Here you'll find 18 crystals of space group C222 that contain oxygen. For each, the lattice parameter b and lattice parameter c were calculated with LDA in VASP.

| crystal | b (Å) | c (Å) |
|---|---|---|
| NbW3O8 | 8.2306 | 5.5865 |
| Nb3WO8 | 8.4832 | 5.6117 |
| Nb3VO8 | 8.5424 | 5.5569 |
| Si2GeO6 | 8.9852 | 5.6461 |
| NbV3O8 | 9.2989 | 5.3227 |
| Si2SnO6 | 9.4752 | 5.8457 |
| TiGe2O6 | 9.6617 | 6.0176 |
| Ge2SnO6 | 9.7026 | 6.1034 |
| HfTi3O8 | 9.7544 | 5.3661 |
| HfSi2O6 | 9.7702 | 5.9543 |
| ZrHfSi2O8 | 9.8017 | 5.2128 |
| ZrSi2O6 | 9.8647 | 5.9830 |
| Ti3SnO8 | 9.8809 | 5.3457 |
| ZrHfTi2O8 | 10.0123 | 5.4529 |
| ZrGe2O6 | 10.1782 | 6.2149 |
| TiSn3O8 | 10.2119 | 5.5156 |
| Zr2HfTiO8 | 10.3186 | 5.5266 |
| Zr3HfO8 | 10.5501 | 5.6129 |

There is no clear connection between the lattice parameter c and the lattice parameter b for these crystals. Zr3HfO8 comes out on top for lattice parameter b with 10.5501 Å, while NbW3O8 sits at the bottom with 8.2306 Å.